Volume per atom, Poisson's ratio, longitudinal speed of sound and bulk modulus of crystals that contain nickel

We ran PBE calculations in VASP 6.6.1 for 9 crystals that contain nickel, and the table gives their volume per atom, Poisson's ratio, longitudinal speed of sound and bulk modulus.

```
crystal      structure  volume per atom (Å³)  Poisson's ratio  longitudinal speed of sound (km/s)  bulk modulus (GPa)
NiAs2         fluorite                 16.82             0.38                                 4.7                 113
NiSi             P2_13                 11.53             0.38                                 6.2                 180
Ni2RuSi6        I4/mmm                 13.97             0.36                                 6.5                 153
ZnNi3C           Pm-3m                 10.75             0.36                                 5.9                 194
NiH          rock salt                  6.45             0.34                                 6.1                 198
Al3NiCu2         P-3m1                 12.85             0.33                                 5.9                 134
AlNi3       Cu3Au type                 11.34             0.30                                 6.3                 180
NiRuSi2         Pmn2_1                 13.00             0.26                                 7.1                 194
YNiSb     half-Heusler                 21.47             0.24                                 4.9                  90
```

Crystals with a higher bulk modulus mostly have a smaller volume per atom. Compare NiRuSi2 with NiSi. With 194 GPa, NiRuSi2 has a higher bulk modulus than NiSi (180 GPa), and still its volume per atom of 13.00 Å³ is larger than that of NiSi, which is 11.53 Å³. The highest bulk modulus in the table belongs to NiH, at 198 GPa. At the other end is YNiSb, with 90 GPa.

PBE usually gives volumes slightly larger than measured ones, and so densities slightly too low.